For 12 crystals that contain hafnium, the formation energy, minimum optical phonon frequency, elastic constant C33 and elastic constant C13 were computed at the MACE-MPA-0 level with MACE 0.3.16. The values are given in the table.

```
crystal             formation energy (eV/atom)  min. optical phonon at Γ (cm⁻¹)  C33 (GPa)  C13 (GPa)
HfGeN2O (I4mm)                          -1.236                           130.48      223.2     101.07
HfTaNb2C4 (P4/mmm)                      -0.713                           126.52      666.4     154.27
Hf2ZnCuO6 (R3)                          -2.529                            96.96      208.8      96.37
ZrHfAl4C5 (R3m)                         -0.440                            90.22      340.8      98.24
HfWN (P3m1)                             -0.728                            77.95      389.5     171.38
SrHfZn2 (P4/mmm)                        -0.097                            72.38      105.6      33.04
Hf3V2N5 (R-3m)                          -1.481                            66.14      384.1     165.28
Hf2Nb3VN6 (P3m1)                        -1.247                            59.98      329.6     223.20
Sr3HfRuO7 (I4mm)                        -2.746                            51.85      237.4      90.51
HfGe2Sn (R3m)                            0.284                            19.56       67.0      50.45
HfSi4Ge2C3 (P3m1)                       -0.035                            14.18      257.4      81.92
HfTiPb2O6 (R3m)                         -2.588                           -30.89      197.5      64.28
```

Of the crystals listed, Hf2Nb3VN6 had the highest elastic constant C13 (223.20 GPa) and SrHfZn2 the lowest (33.04 GPa). Crystals with a higher elastic constant C13 mostly showed a higher elastic constant C33 as well. Against this tendency, the elastic constant C13 of Hf2Nb3VN6 (223.20 GPa) exceeded that of HfTaNb2C4 (154.27 GPa), while the elastic constant C33 of Hf2Nb3VN6, at 329.6 GPa, was lower than that of HfTaNb2C4, at 666.4 GPa. A further exception was found for HfGeN2O and HfSi4Ge2C3: HfGeN2O had the higher elastic constant C13 (101.07 GPa against 81.92 GPa), yet its elastic constant C33 of 223.2 GPa was lower than the 257.4 GPa of HfSi4Ge2C3. A mean elastic constant C13 of 165.23 GPa was found for the 4 crystals that contain nitrogen, and one of 83.64 GPa for the rest. The table reported imaginary phonon frequencies as negative numbers. Any such entry meant that the structure was not stable in the given form.